All the values in the table below come from calculations, not measurements: PBEsol in the unnamed plane-wave code was used to work out the defect formation energy, maximum shift of a host atom and density of states near the Fermi level of 11 point defects in crystals that contain phosphorus.

| crystal | crystal structure | defect | defect formation energy (eV) | max. shift of a host atom (Å) | DOS within 0.4 eV of the Fermi level (states/eV per atom) |
|---|---|---|---|---|---|
| Fe3P | I-4 | Fe vacancy (next to 10 Fe and 4 P), cell of 31 atoms | 1.2 | 0.1 | 1.00 |
| MnP | Pnma | Mn vacancy, cell of 31 atoms | 0.5 | 0.1 | 0.73 |
| GaPt5P | P4/mmm | Ga vacancy, cell of 27 atoms | 2.6 | 0.0 | 0.42 |
| In4SbAs2P | Cmmm | P interstitial, cell of 33 atoms | 0.7 | 0.5 | 0.41 |
| TaWMoP3 | P3m1 | W vacancy, cell of 23 atoms | 2.2 | 0.1 | 0.39 |
| Ta2BP | R-3m | O interstitial, cell of 29 atoms | -0.7 | 0.2 | 0.35 |
| SrPt3P | P4/nmm | Ar interstitial, cell of 31 atoms | 4.8 | 0.6 | 0.34 |
| CaCuP | P6_3/mmc | P vacancy, cell of 23 atoms | 3.9 | 0.1 | 0.33 |
| Ta2WMoP4 | Amm2 | C interstitial, cell of 25 atoms | 3.5 | 0.2 | 0.33 |
| TaNbAsP | Imm2 | P vacancy, cell of 35 atoms | 4.7 | 0.1 | 0.32 |
| TaNbP2 | Cm | P vacancy (site 2 of 6), cell of 35 atoms | 4.5 | 0.1 | 0.31 |

The density of states near the Fermi level ranges from 0.31 states/eV per atom for the P vacancy in TaNbP2 up to 1.00 states/eV per atom for the Fe vacancy in Fe3P. Broadly speaking, where the density of states near the Fermi level is higher, the defect formation energy is lower. Compared with the O interstitial in Ta2BP, the Fe vacancy in Fe3P has the higher density of states near the Fermi level (1.00 states/eV per atom against 0.35 states/eV per atom), yet its defect formation energy of 1.2 eV is higher than the -0.7 eV of the O interstitial in Ta2BP. The 5 crystals that contain tantalum have a mean density of states near the Fermi level of 0.34 states/eV per atom, while the rest have a mean of 0.54 states/eV per atom.

The defects are neutral, and their energies are for atoms exchanged with the pure elements.